### Density and effective electron mass of crystals that contain niobium

Using VASP 6.6.1 with PW91, we calculated the density and effective electron mass for 8 crystals that contain niobium. The table shows what came out.

```
crystal      structure  density (g/cm³)  electron mass (mₑ)
KLiTaNbO6           R3             5.40               0.935
Li2TaNbSe6          R3             5.63               0.372
Ba3SrTaNbO9       P3m1             6.33               0.979
Li2TaNbS6           R3             4.06               0.575
NaLiTaNbO6          R3             5.69               1.280
Sr2ScNbO6       P4/mmm             4.94               0.424
Mg2ScNbO6       P4/mmm             3.63               0.295
Nb2O5             C2/m             4.29               0.683
```

- Crystals with a higher density mostly have a larger effective electron mass as well.
- Li2TaNbSe6 and Nb2O5 go against this. Although Li2TaNbSe6 has the higher density of the two, 5.63 g/cm³ against 4.29 g/cm³, its effective electron mass is smaller, 0.372 mₑ against 0.683 mₑ.
- The mean density is 5.42 g/cm³ for the 5 crystals that contain tantalum and 4.29 g/cm³ for those that do not.

As is typical for PW91, the calculated volumes are expected to be a little too large, and the densities a little too low.